The values in the table are the shear modulus and formation energy of 7 crystals of space group P312, each calculated with HSE06 in the unnamed plane-wave code.

| crystal | shear modulus (GPa) | formation energy (eV/atom) |
|---|---|---|
| TiAl10W | 76.02 | -0.197 |
| TaAl10W | 99.95 | -0.205 |
| Al10WMo | 108.86 | -0.230 |
| NbAl10W | 97.72 | -0.231 |
| SrMnSO6 | 67.72 | -1.737 |
| SrMnTeO6 | 55.02 | -1.828 |
| SrMnWO6 | 51.00 | -2.300 |

The formation energy and the shear modulus tended to go up together in this table. One exception was TiAl10W compared with Al10WMo. Its formation energy was higher, at -0.197 eV/atom versus -0.230 eV/atom, but its shear modulus, at 76.02 GPa, was lower than the 108.86 GPa of Al10WMo.

Among these crystals, Al10WMo had the highest shear modulus, at 108.86 GPa, and SrMnWO6 the lowest, at 51.00 GPa. Averaged over the 3 crystals that contain oxygen, the shear modulus came to 57.91 GPa. For the others it was 95.64 GPa.